In this example, the unnamed code and r2SCAN+D3(BJ)-ATM were used to calculate the electron affinity and minimum direct gap for 10 films with (100) faces, and the results are collected in the table below.

| crystal | crystal structure | film | electron affinity (eV) | minimum direct gap (eV) |
|---|---|---|---|---|
| SrHfO3(100) | Pnma | 5.8 Å | 1.4 | 3.752 |
| Sr2ZnCu2S2O2(100) | I4/mmm | 4.0 Å | 1.6 | 0.390 |
| Mg4Zn3O7(100) | C2/m | 9.5 Å | 2.3 | 3.047 |
| SiGeO4(100) | Cmmm | 9.2 Å | 4.7 | 3.447 |
| Al2O3(100) | C2/m | 5.8 Å | 2.1 | 5.248 |
| MgH2(100) | rutile | 20.1 Å | 2.5 | 4.255 |
| GaCuS2(100) | Pmn2_1 | 5.7 Å | 4.3 | 1.120 |
| ScHfTaO6(100) | P4_2nm | 4.8 Å | 3.5 | 4.579 |
| MgGeN2(100) | Pna2_1 | 8.3 Å | 3.3 | 1.777 |
| SrCl2(100) | Pnnm | 6.6 Å | 1.9 | 5.833 |

Among these crystals, SiGeO4(100) has the largest electron affinity (4.7 eV). The smallest value, 1.4 eV, is found for SrHfO3(100). It is worth checking whether electron affinity and minimum direct gap are related. For these crystals, no clear link can be seen.